This covers 18 palladium vacancies. For each one the table gives outward shift of the neighbours, maximum shift of a host atom and defect formation energy, calculated with r2SCAN in the unnamed code.

```
crystal     crystal structure                                                               defect  mean outward shift of neighbours (Å)  max. shift of a host atom (Å)  defect formation energy (eV)
PdTe2               CdI2 type                                         Pd vacancy, cell of 26 atoms                                 0.264                           0.26                           0.6
PdPt3Si4                   Pm                                         Pd vacancy, cell of 31 atoms                                −0.105                           0.26                           1.7
Pd5PtSi3                 Amm2                           Pd vacancy (site 1 of 3), cell of 35 atoms                                −0.057                           0.22                           1.5
Pd2PtIrSi4                 Pm           Pd vacancy (next to 2 Pd, 2 Pt and 6 Si), cell of 31 atoms                                −0.072                           0.19                           2.1
CaNbPd6                P4/mmm           Pd vacancy (next to 2 Ca, 2 Nb and 8 Pd), cell of 31 atoms                                −0.032                           0.14                           1.9
Hf2Pd            antifluorite                                         Pd vacancy, cell of 23 atoms                                −0.107                           0.11                           2.9
PdPt                   P4/mmm                                         Pd vacancy, cell of 31 atoms                                −0.063                           0.10                           0.9
La3Pd4                    R-3                           Pd vacancy (site 1 of 3), cell of 27 atoms                                −0.002                           0.09                           1.4
TlPd3                  I4/mmm                           Pd vacancy (site 1 of 3), cell of 31 atoms                                −0.034                           0.09                           1.0
CoNi9Pd2               P4/mmm                                         Pd vacancy, cell of 47 atoms                                −0.070                           0.08                           1.7
ScPd7As2               I4/mmm                          Pd vacancy (10-fold site), cell of 29 atoms                                −0.025                           0.08                           0.7
Pd2Rh               CdI2 type                                         Pd vacancy, cell of 26 atoms                                −0.052                           0.08                           1.3
Pd2Pt                   P-3m1                 Pd vacancy (next to 6 Pd and 6 Pt), cell of 23 atoms                                −0.031                           0.07                           0.9
PdSe2                    Pa-3                                         Pd vacancy, cell of 23 atoms                                 0.047                           0.07                           0.7
LaScPd6                P4/mmm                 Pd vacancy (next to 8 Pd and 4 Sc), cell of 31 atoms                                −0.038                           0.06                           1.9
LuPd3              Cu3Au type                                         Pd vacancy, cell of 31 atoms                                −0.025                           0.05                           0.5
CuPd7                   Fm-3m                         Pd vacancy (next to 12 Pd), cell of 31 atoms                                −0.049                           0.05                           1.2
Pd                     I4/mmm  Pd vacancy, +1% biaxial strain in the (001) plane, cell of 26 atoms                                −0.044                           0.04                           1.3
```

The highest defect formation energy in the table belongs to the Pd vacancy in Hf2Pd (2.9 eV). The lowest belongs to the Pd vacancy in LuPd3 (0.5 eV). Crystals with a higher defect formation energy mostly have a smaller outward shift of the neighbours. It's a tendency, not a rule. It doesn't hold for every pair. The Pd vacancy in CaNbPd6 has a defect formation energy of 1.9 eV and the Pd vacancy in PdPt one of 0.9 eV. Still, the outward shift of the neighbours of the Pd vacancy in CaNbPd6 (−0.032 Å) is larger than that of the Pd vacancy in PdPt (−0.063 Å). The defects are neutral. Their energies are for atoms exchanged with the pure elements.